# Crystals that contain yttrium: mean nearest-neighbour distance, band gap and density

Below you'll find 9 crystals that contain yttrium with their mean nearest-neighbour distance, band gap and density. These are calculated values. The method was r2SCAN, run in the unnamed plane-wave code. The mean atomic mass was not calculated. It is read off from the formula of each crystal.

| crystal | structure | mean atomic mass (u) | mean nearest-neighbour distance (Å) | band gap (eV) | density (g/cm³) |
|---|---|---|---|---|---|
| YTaO4 | Imm2 | 55.6 | 1.941 | 4.97 | 4.2 |
| Y2Ge2O7 | C2/m | 39.6 | 1.838 | 4.77 | 4.7 |
| YScAl2O6 | Imm2 | 28.4 | 1.934 | 4.36 | 4.8 |
| YNbO4 | I4_1/a | 41.0 | 1.951 | 4.36 | 5.5 |
| La2Y2Sc2O9 | P3m1 | 46.0 | 2.237 | 3.25 | 5.6 |
| YFe3 | R-3m | 64.1 | 2.602 | 0.00 | 6.7 |
| YSi | Cmcm | 58.5 | 2.728 | 0.00 | 4.5 |
| YNbInC | P6_3mc | 77.2 | 2.486 | 0.00 | 6.9 |
| YBi | rock salt | 148.9 | 3.161 | 0.00 | 7.8 |

Mean nearest-neighbour distance and band gap mostly move in opposite directions. Where the mean nearest-neighbour distance is larger, the band gap is usually smaller. YTaO4 and Y2Ge2O7 go against this. YTaO4 has the larger mean nearest-neighbour distance, 1.941 Å against 1.838 Å. Yet its band gap is larger, 4.97 eV against 4.77 eV. The mean nearest-neighbour distance of YBi is the largest here, 3.161 Å. The mean nearest-neighbour distance of Y2Ge2O7 is the smallest, 1.838 Å.

Calculations like these do not show whether all of these crystals can be made. Some of them exist only on paper.